# Maximum gap near the Fermi level and distance to the site's neighbours of point defects in crystals that contain gallium

HSE06 calculations in the unnamed plane-wave code gave the maximum gap near the Fermi level and distance to the site's neighbours listed here for 15 point defects in crystals that contain gallium.

```
crystal      crystal structure                      defect  max. gap near the Fermi level (eV)  mean distance to neighbours (Å)
YGaO3                   P6_3cm  Al-doped, cell of 30 atoms                                4.86                            1.901
GaInO3                P6_3/mmc                      25% Al                                3.33                            1.889
Ga2O3                     C2/m  Se-doped, cell of 40 atoms                                3.30                            2.094
Ga4GeO8                   C2/m                     6.25% S                                3.14                            2.236
InGaZnO4                   R3m  Li-doped, cell of 49 atoms                                2.28                            2.019
Al4Ga2As3P3               P3m1  Mg-doped, cell of 48 atoms                                1.88                            2.491
ZnGa2S4                  P-42m  As-doped, cell of 28 atoms                                1.55                            2.424
Ga2Te5                    I4/m                      25% Zn                                1.34                            2.675
GaCuTe2                  I-42d  Zn-doped, cell of 32 atoms                                1.32                            2.644
GaCuO2                  Pna2_1  Al-doped, cell of 32 atoms                                1.22                            1.769
Mg2GaCuSe4               I-42m  As-doped, cell of 40 atoms                                1.11                            2.505
GaAgTe2                  I-42d  Hg-doped, cell of 32 atoms                                1.09                            2.805
LaGaSe2O                Pca2_1  Ge-doped, cell of 40 atoms                                1.01                            2.515
GaCdSbSe                   R3m   S-doped, cell of 52 atoms                                0.79                            2.564
Ga4CdSb4Se                 R3m  As-doped, cell of 40 atoms                                0.75                            2.535
```

The maximum gap near the Fermi level ranges from 0.75 eV for As-doped Ga4CdSb4Se to 4.86 eV for Al-doped YGaO3. In most cases, a crystal with a larger distance to the site's neighbours has a smaller maximum gap near the Fermi level. Compare Ga4GeO8 with 6.25% S and Al-doped GaCuO2: the distance to the site's neighbours of Ga4GeO8 with 6.25% S is larger (2.236 Å against 1.769 Å), but its maximum gap near the Fermi level is larger (3.14 eV against 1.22 eV).